The values of elastic constant C13, minimum direct gap and volume per atom in the table come from r2SCAN+D3(BJ)-ATM calculations in the unnamed plane-wave code on 16 crystals of three elements. The formula alone fixes the mean atomic mass, so the calculations do not affect it.

| crystal | C13 (GPa) | minimum direct gap (eV) | volume per atom (Å³) | mean atomic mass (u) |
|---|---|---|---|---|
| SiGeO4 (P-42_1m) | 191 | 4.0 | 8.485 | 27.5 |
| TiSiO4 (P-42_1m) | 184 | 2.0 | 9.003 | 23.3 |
| SnSiO4 (P-42_1m) | 171 | 3.0 | 9.765 | 35.1 |
| ZrSiO4 (P-42_1m) | 163 | 3.2 | 10.125 | 30.6 |
| Sc4InN5 (I4/m) | 125 | 1.8 | 11.545 | 36.5 |
| Ge3Sn3N8 (R-3m) | 97 | 1.0 | 11.445 | 49.0 |
| Zn2SeS (P-4m2) | 60 | 2.2 | 20.866 | 60.4 |
| ZnCdSe2 (P-4m2) | 52 | 1.3 | 25.325 | 83.9 |
| Ga3Sb2P (I-4m2) | 45 | 0.5 | 25.450 | 80.6 |
| Au2BrF (I4_1md) | 24 | 1.1 | 22.189 | 123.2 |
| MoTeSe (R3m) | 13 | 1.4 | 23.090 | 100.8 |
| K2PdC2 (P-3m1) | 12 | 1.6 | 23.384 | 41.7 |
| MoSeS (P-6m2) | 10 | 0.8 | 19.396 | 69.0 |
| WSeS (P-6m2) | 9 | 1.0 | 19.451 | 98.3 |
| ZrTiS4 (P-3m1) | 8 | 0.7 | 21.141 | 44.6 |
| HfTiS4 (P-3m1) | 8 | 0.7 | 20.966 | 59.1 |

The 4 crystals that contain silicon have a mean elastic constant C13 of 177 GPa, the others one of 39 GPa. Where the elastic constant C13 is higher, the minimum direct gap is usually larger too. Ge3Sn3N8 and K2PdC2 run against this tendency: Ge3Sn3N8 has the higher elastic constant C13 of the two (97 GPa against 12 GPa), yet its minimum direct gap, 1.0 eV, is smaller than that of K2PdC2, 1.6 eV.